Films that contain tin: electron affinity, ionisation energy and minimum direct gap

The values in this table are calculated electron affinity, ionisation energy and minimum direct gap for 14 films that contain tin, obtained with r2SCAN as implemented in VASP. Geometries were taken from a prior relaxation with PBEsol.

| crystal | crystal structure | film | electron affinity (eV) | ionisation energy (eV) | minimum direct gap (eV) |
|---|---|---|---|---|---|
| Ge3Sn(001) | C2/m | 14.3 Å, H-capped | 4.0 | 4.2 | 0.249 |
| Na4SnS4(001) | P-42_1c | 3.5 Å | 3.2 | 5.9 | 2.729 |
| Zn2GeSn2O8(100) | C2/m | 5.2 Å | 4.7 | 7.4 | 2.769 |
| GeSn(11-20) | R-3m | 4.3 Å, H-capped | 3.3 | 5.1 | 2.068 |
| SnPbSeS(11-20) | P3m1 | 4.1 Å | 3.4 | 5.0 | 1.982 |
| Ge4SnTe4S(11-20) | R3m | 4.2 Å | 3.9 | 4.7 | 0.849 |
| Si2GeSn(11-20) | P3m1 | 4.1 Å, H-capped | 2.8 | 5.7 | 3.273 |
| Si2Sn(010) | Imm2 | 12.3 Å, H-capped | 3.8 | 4.6 | 0.795 |
| HfSnS4(100) | P2_1 | 18.6 Å | 5.9 | 6.7 | 0.838 |
| Sn2TeSe(11-20) | R-3m | 8.7 Å | 3.9 | 4.6 | 0.786 |
| SnC(11-20) | wurtzite | 10.7 Å, H-capped | 2.5 | 4.7 | 2.218 |
| Si3Ge2Sn(11-20) | P3m1 | 4.0 Å, H-capped | 2.8 | 5.1 | 2.328 |
| Sn2TeS(010) | Cm | 8.5 Å | 3.8 | 4.6 | 0.930 |
| Sn4Pb2Te3Se3(110) | P2/m | 3.8 Å | 4.1 | 4.6 | 0.522 |

Across the table, the ionisation energy tends to be higher in crystals whose minimum direct gap is larger. SnC(11-20) and HfSnS4(100) go against this tendency. The minimum direct gap of SnC(11-20) is larger (2.218 eV against 0.838 eV), yet its ionisation energy is lower: 4.7 eV against 6.7 eV.